Each of the 11 bismuth-doped crystals in this table has its change in volume per atom and distance to the site's neighbours from a PBEsol calculation run in VASP 6.6.1.

| crystal | crystal structure | defect | change in volume (%) | mean distance to neighbours (Å) |
|---|---|---|---|---|
| KNiF3 | cubic perovskite | Bi-doped, cell of 30 atoms | 8.95 | 2.2481 |
| Si3Sn3N8 | Pm | Bi-doped, cell of 28 atoms | 5.45 | 2.1944 |
| SnSiO4 | Cmmm | Bi-doped, +1.5% biaxial strain in the (001) plane, cell of 24 atoms | 4.94 | 2.1864 |
| Zn6Be2TeSeS6 | Pm | Bi-doped, cell of 32 atoms | 2.86 | 2.5728 |
| GeSnS4 | I-4 | Bi-doped, cell of 30 atoms | 2.83 | 2.5985 |
| Ba2SnO4 | I4/mmm | Bi-doped, cell of 35 atoms | 2.44 | 2.1954 |
| CdZnS2 | P3m1 | Bi-doped, cell of 36 atoms | 2.12 | 2.7126 |
| Si3Ge5 | P-43m | Bi-doped, cell of 32 atoms | 1.79 | 2.7068 |
| Si9Ge2C | P3m1 | Bi-doped, cell of 36 atoms | 1.60 | 2.6677 |
| AuSb2 | Pa-3 | Bi-doped, cell of 24 atoms | 0.67 | 2.8762 |
| SnPb4Te5 | R-3m | Bi-doped, cell of 30 atoms | -0.21 | 3.1690 |

Across the table, changes in volume per atom run from -0.21 % for Bi-doped SnPb4Te5 to 8.95 % for Bi-doped KNiF3. Sorting the table by distance to the site's neighbours reveals a broad trend: crystals with a larger distance to the site's neighbours mostly have a smaller change in volume per atom. The rule does not hold for every pair. Bi-doped KNiF3 has a larger distance to the site's neighbours than Bi-doped SnSiO4 (2.2481 Å against 2.1864 Å), yet a larger change in volume per atom (8.95 % against 4.94 %). Comparing Bi-doped Zn6Be2TeSeS6 with Bi-doped Ba2SnO4 gives one more exception. The larger distance to the site's neighbours belongs to Bi-doped Zn6Be2TeSeS6, at 2.5728 Å against 2.1954 Å, but its change in volume per atom of 2.86 % is still larger than the 2.44 % of Bi-doped Ba2SnO4.